# Copper-doped crystals: calculated substitution energy, change in volume per atom and distance to the site's neighbours

The table below lists the substitution energy, change in volume per atom and distance to the site's neighbours of 21 copper-doped crystals, all of which were calculated with SevenNet-0 in SevenNet 0.13.0.

```
crystal   crystal structure                      defect  substitution energy (eV)  change in volume (%)  mean distance to neighbours (Å)
ZnHgTeSe                R3m  Cu-doped, cell of 28 atoms                      0.14                  -2.7                            2.500
ZrHfO4                P-4m2  Cu-doped, cell of 24 atoms                     10.77                  -2.5                            1.910
ZnCdTeSe                R3m  Cu-doped, cell of 28 atoms                      0.97                  -2.3                            2.506
MgCd2Se3             Cmc2_1  Cu-doped, cell of 24 atoms                      2.43                  -1.5                            2.459
CaAg                   Cmcm  Cu-doped, cell of 24 atoms                      0.48                  -1.1                            3.069
Zn2Pt          antifluorite  Cu-doped, cell of 24 atoms                      1.27                  -0.9                            2.541
Pd                      fcc  Cu-doped, cell of 27 atoms                     -0.21                  -0.8                            2.769
Sn3PbTe4               Cmmm  Cu-doped, cell of 32 atoms                      0.84                  -0.6                            3.054
MgGeN2               Pna2_1  Cu-doped, cell of 32 atoms                      3.25                  -0.6                            2.092
PdPtSi2              Pmc2_1  Cu-doped, cell of 32 atoms                      1.23                  -0.6                            2.662
Pt5Rh                P4/mmm  Cu-doped, cell of 54 atoms                     -0.09                  -0.4                            2.763
MgZn2O3                P3m1  Cu-doped, cell of 24 atoms                      2.38                  -0.3                            2.015
ZnSiN2               Pna2_1  Cu-doped, cell of 32 atoms                      1.62                  -0.3                            2.073
MgZn3O4                Amm2  Cu-doped, cell of 32 atoms                      2.36                  -0.2                            2.013
SnSe              rock salt  Cu-doped, cell of 32 atoms                      0.51                  -0.2                            2.820
Al4NiRu                R-3m  Cu-doped, cell of 24 atoms                      0.06                  -0.1                            2.568
Ta4Co2N               Fd-3m  Cu-doped, cell of 28 atoms                      0.37                   0.4                            2.741
TiCo2           cubic Laves  Cu-doped, cell of 24 atoms                      0.60                   0.4                            2.361
Fe2B                 I4/mcm  Cu-doped, cell of 24 atoms                      1.58                   1.2                            2.532
BeCo              CsCl type  Cu-doped, cell of 32 atoms                      1.62                   1.5                            2.363
Co9S8                 Fm-3m  Cu-doped, cell of 34 atoms                      1.03                   2.3                            2.443
```

Among these crystals, Cu-doped ZrHfO4 has the highest substitution energy, at 10.77 eV, while Cu-doped Pd has the lowest, at -0.21 eV. There is a general tendency for the distance to the site's neighbours to be smaller where the substitution energy is higher, even if not every crystal follows it. Against this trend, Cu-doped Sn3PbTe4 combines a higher substitution energy than Cu-doped Al4NiRu (0.84 eV versus 0.06 eV) with a distance to the site's neighbours that is larger (3.054 Å versus 2.568 Å). If we group together the 3 crystals that contain oxygen, their mean substitution energy comes to 5.17 eV, while the other crystals average 0.98 eV.